## Maximum atomic spin moment and maximum gap near the Fermi level across point defects in crystals that contain hafnium

The table lists maximum atomic spin moment and maximum gap near the Fermi level for 9 point defects in crystals that contain hafnium, calculated at the HSE06@PBE level with GPAW. All crystal structures had been relaxed with PBEsol prior to these calculations.

| crystal | crystal structure | defect | max. spin moment of an atom (μB) | max. gap near the Fermi level (eV) |
|---|---|---|---|---|
| ZrHf3O8 | I-42m | Li interstitial, cell of 25 atoms | 0.160 | 4.78 |
| ZrHfSi2O8 | I-4m2 | Bi-doped, cell of 36 atoms | 0.187 | 3.18 |
| Hf5GeN8 | Pm | 6.25% C | 0.239 | 2.34 |
| Li8HfO6 | R-3 | 16.7% N | 0.261 | 3.69 |
| ZrHfO4 | P-4m2 | Hf vacancy, cell of 23 atoms | 0.409 | 3.21 |
| Zr3HfO8 | Amm2 | Zr vacancy (site 1 of 2), cell of 23 atoms | 0.419 | 3.26 |
| HfSi2GeO8 | I-4 | Si vacancy (site 1 of 2), cell of 23 atoms | 0.421 | 2.61 |
| HfSiO4 | F-43m | Hf vacancy, cell of 23 atoms | 0.475 | 3.06 |
| Hf2SiGeO8 | I-4 | Nb-doped, cell of 24 atoms | 0.739 | 3.38 |

Among these crystals, Nb-doped Hf2SiGeO8 shows the largest maximum atomic spin moment and the Li interstitial in ZrHf3O8 the smallest, with 0.739 μB and 0.160 μB. No clear trend links the maximum atomic spin moment to the maximum gap near the Fermi level for these crystals.